For 12 single layers, the band gap and ionisation energy were calculated with PBE using CP2K. The results are collected in the following table. The underlying structures are those obtained from an earlier relaxation with PBE+D3(BJ).

| crystal | band gap (eV) | ionisation energy (eV) |
|---|---|---|
| Re3S4Cl | 1.566 | 6.71 |
| NaNbCl6 | 2.244 | 7.64 |
| PtS2 | 1.819 | 6.27 |
| NbIBrO | 0.791 | 5.58 |
| PtSnS4 | 1.312 | 6.25 |
| HfIN | 0.992 | 5.02 |
| Ta2Mo2O11 | 2.721 | 8.61 |
| WMo3S8 | 1.820 | 5.80 |
| WMoS4 | 1.799 | 5.81 |
| HfCdCl6 | 3.712 | 8.02 |
| Sb2S3 | 1.171 | 5.56 |
| Hf3TiS8 | 0.728 | 6.37 |

In general, the ionisation energy is higher where the band gap is larger. A counterexample is provided by WMo3S8 and Hf3TiS8. The former has the larger band gap, 1.820 eV as opposed to 0.728 eV, but the lower ionisation energy, 5.80 eV as opposed to 6.37 eV. A comparison of group means shows that the 3 crystals that contain chlorine average 2.507 eV in band gap, and the others 1.461 eV.